Outward shift of the neighbours, defect formation energy and maximum shift of a host atom: results for point defects in crystals that contain selenium

The table below lists outward shift of the neighbours, defect formation energy and maximum shift of a host atom for 11 point defects in crystals that contain selenium, calculated with PBE+D3(BJ) in GPAW.

```
crystal,crystal structure,defect,mean outward shift of neighbours (Å),defect formation energy (eV),max. shift of a host atom (Å)
Al2SeS,R3m,"Al vacancy (next to 1 Al and 3 Se), cell of 27 atoms",-0.69,2.6,1.12
NbSe2,P-6m2,"Se vacancy (site 1 of 4), cell of 35 atoms",0.25,2.8,0.52
P4Se3S3,Cm,"S vacancy (2-fold site), cell of 29 atoms",-0.07,1.8,0.19
GaSe,P6_3/mmc,"Ga-on-Se antisite, cell of 32 atoms",0.07,4.0,0.12
NbW3Se4S4,Pm,"Se vacancy (site 1 of 4), cell of 23 atoms",-0.07,3.2,0.10
Ga2TeSe,P-6m2,"Ga-on-Te antisite, cell of 32 atoms",0.06,2.0,0.10
Mo2TeSe3,Pmm2,"Se vacancy (site 3 of 3), cell of 23 atoms",-0.04,3.4,0.07
WMoSe4,P-6m2,"Se vacancy (next to 3 Mo), −1.6% biaxial strain in the (0001) plane, cell of 23 atoms",-0.05,3.0,0.06
TaWSe2S2,P3m1,"S vacancy (next to 3 W), cell of 23 atoms",-0.04,4.0,0.04
MoSeS,P3m1,"Se vacancy (site 3 of 4), cell of 35 atoms",-0.03,2.8,0.04
Mo2TeSeS2,P3m1,"Se-on-Te antisite, cell of 24 atoms",-0.03,-0.8,0.03
```

Values of maximum shift of a host atom range from 0.03 Å for the Se-on-Te antisite in Mo2TeSeS2 to 1.12 Å for the Al vacancy in Al2SeS. Across these crystals, maximum shift of a host atom and outward shift of the neighbours vary without a clear connection. The defects carry no charge. Atoms removed or added are exchanged with the pure elements.